## Calculated maximum shift of a host atom, defect formation energy and outward shift of the neighbours of point defects in crystals that contain hafnium

For 10 point defects in crystals that contain hafnium we collect here the maximum shift of a host atom, defect formation energy and outward shift of the neighbours, obtained from calculations with PET-OMAD-S in UPET.

```
crystal,crystal structure,defect,max. shift of a host atom (Å),defect formation energy (eV),mean outward shift of neighbours (Å)
Hf2SnS6,–,"Hf vacancy, sheet, cell of 26 atoms",1.168,7.098,0.331
HfTiSi4,Amm2,"Hf-on-Ti antisite, cell of 30 atoms",0.065,0.157,0.051
ZrHfTiN3,Imm2,"N vacancy (site 1 of 3), cell of 29 atoms",0.089,3.237,0.047
Hf2Cu,I4/mmm,"Hf-on-Cu antisite, −0.8% biaxial strain in the (001) plane, cell of 27 atoms",0.053,2.054,0.031
Hf3TiN4,Pm-3m,"Hf-on-Ti antisite, cell of 32 atoms",0.023,-0.042,0.015
Hf4Al6AgAu,C2/m,"Au-on-Hf antisite (next to 2 Ag, 9 Al, 1 Au and 4 Hf), cell of 36 atoms",0.141,0.810,0.014
HfTi3Si8,C222,"Ti-on-Si antisite (next to 2 Hf, 9 Si and 3 Ti), cell of 36 atoms",0.152,0.979,0.002
Zr2HfTiN4,I4/mmm,"Ti-on-Hf antisite, cell of 32 atoms",0.030,0.301,-0.019
HfWTe3S,–,"S vacancy, sheet, cell of 35 atoms",0.174,3.297,-0.059
HfMo2,cubic Laves,"Mo vacancy, cell of 23 atoms",0.100,2.527,-0.099
```

Of the crystals in the table, the Hf vacancy in Hf2SnS6 has the largest maximum shift of a host atom, at 1.168 Å, and the Hf-on-Ti antisite in Hf3TiN4 the smallest, at 0.023 Å. On the whole, the defect formation energy is higher in crystals whose maximum shift of a host atom is larger, although not in every case. Compare the Ti-on-Si antisite in HfTi3Si8 with the N vacancy in ZrHfTiN3. Although the Ti-on-Si antisite in HfTi3Si8 has the larger maximum shift of a host atom (0.152 Å versus 0.089 Å), its defect formation energy of 0.979 eV is lower than that of the N vacancy in ZrHfTiN3, which is 3.237 eV.

Here the defects carry no charge, and their energies assume that atoms are exchanged with the pure elements.